Each of the 6 crystals of space group P2 that contain oxygen in this table has its lattice parameter b, formation energy and lattice parameter a given, calculated with LDA in CP2K 2026.2.

| crystal | b (Å) | formation energy (eV/atom) | a (Å) |
|---|---|---|---|
| ZrSiO4 | 5.728 | −3.2044 | 5.505 |
| SiGeCO6 | 5.304 | −1.9164 | 4.780 |
| FeSiGeO6 | 5.944 | −1.8940 | 5.003 |
| Zr2TiSi3O12 | 5.664 | −3.1858 | 5.478 |
| AlSiGeO6 | 5.868 | −2.3349 | 5.142 |
| GaSiGeO6 | 5.901 | −1.9495 | 5.211 |

Crystals with a higher formation energy mostly have a smaller lattice parameter a. Compare FeSiGeO6 and SiGeCO6. The formation energy of FeSiGeO6 is higher, −1.8940 eV/atom against −1.9164 eV/atom, but its lattice parameter a is larger: 5.003 Å against 4.780 Å. The lattice parameter a ranges from 4.780 Å for SiGeCO6 up to 5.505 Å for ZrSiO4.